The table below lists the minimum direct gaps of 11 crystals that contain oxygen, which I calculated with DD-RSH-CAM in VASP 6.6.1. For the structures I relied on a prior relaxation with r2SCAN, a separate method from the one behind these numbers. The mean atomic mass is taken from the formula, so it is not a calculated result like the rest of the table.

| crystal | minimum direct gap (eV) | mean atomic mass (u) |
|---|---|---|
| Ba2SrO3 (Cmcm) | 5.387 | 68.4 |
| Ba2SiO4 (I4/mmm) | 6.084 | 52.4 |
| CdGeO3 (R-3) | 4.812 | 46.6 |
| Ba3P2O8 (R-3m) | 9.243 | 46.3 |
| YCuO2 (P6_3/mmc) | 5.167 | 46.1 |
| ZrSnO4 (Cmmm) | 5.034 | 45.7 |
| SrMoO4 (I4_1/a) | 7.027 | 41.3 |
| ZrO2 (P4_2/nmc) | 6.718 | 41.1 |
| CaMoO4 (I4_1/a) | 6.468 | 33.3 |
| TiGe3O8 (Pmmm) | 4.513 | 32.8 |
| Li8GeSnO8 (Amm2) | 7.129 | 20.8 |

A plot of minimum direct gap against mean atomic mass for these crystals would show no clear trend. The minimum direct gap ranges from 4.513 eV for TiGe3O8 up to 9.243 eV for Ba3P2O8.